# Crystals that contain magnesium compared by maximum zone-centre phonon frequency without LO shift, formation energy, mean nearest-neighbour distance and minimum optical phonon frequency

I ran MACE-MPA-0 calculations in MACE 0.3.16 for 17 crystals that contain magnesium, and the table collects the resulting maximum zone-centre phonon frequency without LO shift, formation energy, mean nearest-neighbour distance and minimum optical phonon frequency.

| crystal | structure | max. phonon at Γ, no LO shift (cm⁻¹) | formation energy (eV/atom) | mean nearest-neighbour distance (Å) | min. optical phonon at Γ (cm⁻¹) |
|---|---|---|---|---|---|
| MgTiB2O6 | R-3 | 1170.59 | -2.8413 | 1.52 | 220.97 |
| MgAlInO4 | Imma | 637.30 | -2.5086 | 2.00 | 100.68 |
| Mg2ScNbO6 | P4/mmm | 795.56 | -2.5109 | 2.09 | -264.36 |
| Mg2ScBiO6 | P4/mmm | 764.89 | -1.7959 | 2.13 | -241.51 |
| BaMgGa | P4/nmm | 202.05 | -0.3178 | 3.13 | 61.57 |
| MgZn3Se4 | Cm | 277.71 | -0.8477 | 2.50 | 50.81 |
| MgZnCu2O4 | Pm | 526.17 | -1.3318 | 1.97 | 70.48 |
| Mg2Ni | I4/mcm | 265.44 | -0.1659 | 2.65 | 50.85 |
| MgSc2GeO6 | P4/mmm | 915.60 | -2.3508 | 1.97 | -268.92 |
| MgZn5Te6 | Cm | 253.70 | -0.5563 | 2.69 | 40.70 |
| MgZn2PbTe4 | P-4m2 | 251.10 | -0.4891 | 2.78 | 17.37 |
| Li2MgNb2O7 | I4/mmm | 807.70 | -2.4776 | 2.05 | -230.77 |
| MgHgSn2As4 | I-4 | 274.82 | -0.1418 | 2.66 | 19.60 |
| MgAlAu | half-Heusler | 244.67 | -0.4082 | 2.70 | 175.58 |
| Mg3Zn4CdTe8 | Pm | 256.29 | -0.6324 | 2.73 | 27.64 |
| Mg2HfTiO6 | P4mm | 853.67 | -2.9658 | 1.93 | 105.34 |
| MgCu4S5 | R3m | 343.30 | -0.3856 | 2.29 | 32.33 |

The formation energy and the maximum zone-centre phonon frequency without LO shift largely move against each other: the higher the one, the lower the other, as a rule. The rule does not hold for MgHgSn2As4 compared with MgZn2PbTe4. Its formation energy is higher (-0.1418 eV/atom versus -0.4891 eV/atom), but its maximum zone-centre phonon frequency without LO shift is higher (274.82 cm⁻¹ versus 251.10 cm⁻¹). MgHgSn2As4 has the highest formation energy here (-0.1418 eV/atom), while Mg2HfTiO6 sits at the other end with -2.9658 eV/atom. Where the table shows a negative phonon frequency, the value is in fact imaginary, which signals that the structure cannot remain stable in this form. I should add that calculations of this kind say nothing about whether every one of these crystals can be made. Some exist only on paper.